# The density of states near the Fermi level and work function of films with (010) faces

The density of states near the Fermi level and work function of 14 films with (010) faces were computed with PBE. SIESTA 5.4.2 was used for all runs, and the table shows the results. Before these calculations, the structures had been relaxed with LDA.

| crystal | crystal structure | film | DOS within 0.2 eV of the Fermi level (states/eV per atom) | work function (eV) |
|---|---|---|---|---|
| TiSiGe(010) | Fdd2 | 6.4 Å | 0.949 | 3.74 |
| BaSrCuO3(010) | Imm2 | 6.0 Å | 0.334 | 2.69 |
| IrWO4(010) | Cmmm | 13.3 Å | 0.340 | 4.48 |
| Hf2Ti3Si5(010) | – | 10 Å, Hf at the surface | 0.556 | 3.06 |
| TaNbW2O8(010) | Cmmm | 10.4 Å | 0.459 | 4.58 |
| MnNiP(010) | Pnma | 5.2 Å | 0.740 | 4.38 |
| W3Si4Ge2(010) | C2/m | 9.1 Å | 0.538 | 4.22 |
| TiTaWMo(010) | Cmm2 | 9.1 Å | 1.130 | 4.32 |
| NbMo5(010) | Cmmm | 6.7 Å | 0.964 | 4.41 |
| TiTaNbMo3(010) | Cmm2 | 6.8 Å | 1.174 | 4.31 |
| Pt2TeSeS2(010) | Cm | 7.5 Å | 0.556 | 5.07 |
| Ni2SiGe(010) | Pmc2_1 | 11.2 Å | 0.488 | 4.17 |
| TiSi(010) | – | 10 Å, Ti at the surface | 0.688 | 3.36 |
| NiPdSiGe(010) | Pmn2_1 | 5.5 Å | 0.584 | 4.58 |

Here the density of states near the Fermi level and the work function seem unrelated. Neither tracks the other in a clear way. The 3 crystals that contain molybdenum have a mean density of states near the Fermi level of 1.089 states/eV per atom. The others have a mean of 0.567 states/eV per atom.

Of all crystals in the table, TiTaNbMo3(010) has the highest density of states near the Fermi level and BaSrCuO3(010) the lowest. A similar density of states near the Fermi level does not mean a similar work function. BaSrCuO3(010) has 0.334 states/eV per atom and IrWO4(010) has 0.340 states/eV per atom, but their work functions are 2.69 eV and 4.48 eV.